**Computed density of states near the Fermi level, change in volume per atom and distance to the site's neighbours for point defects in crystals that contain boron**

The following table contains calculated density of states near the Fermi level, change in volume per atom and distance to the site's neighbours for 9 point defects in crystals that contain boron. The calculations were done with LDA in CP2K 2026.2.

```
crystal       crystal structure                                        defect  DOS within 0.4 eV of the Fermi level (states/eV per atom)  change in volume (%)  mean distance to neighbours (Å)
B4AsN3                     Pmm2                                        25% Ge                                                      0.112                48.311                           2.2827
B2AsN                        Pm                                      16.7% Si                                                      0.166                28.615                           2.5130
BAsC2                      Pmm2  25% O, +1% biaxial strain in the (100) plane                                                      0.004                11.365                           2.1874
Ni2B                     I4/mcm                                      12.5% Ga                                                      0.661                 5.226                           2.2645
FeB4                       Pnnm                                       6.25% P                                                      0.426                 5.007                           1.8579
AlBSb2                      R3m                    Si-doped, cell of 28 atoms                                                      0.160                 3.065                           2.6575
Al3Ga4BAs4N4               P3m1                    Sb-doped, cell of 32 atoms                                                      0.152                 1.797                           2.4837
VB2                      P6/mmm                    Mo-doped, cell of 24 atoms                                                      0.378                 1.793                           2.3035
B13C2                      R-3m                                       7.69% N                                                      0.074                -4.393                           1.7880
```

Ni2B with 12.5% Ga has the highest density of states near the Fermi level in the table, at 0.661 states/eV per atom, while the lowest density of states near the Fermi level, 0.004 states/eV per atom, belongs to BAsC2 with 25% O. For these crystals, knowing the density of states near the Fermi level says little about the distance to the site's neighbours.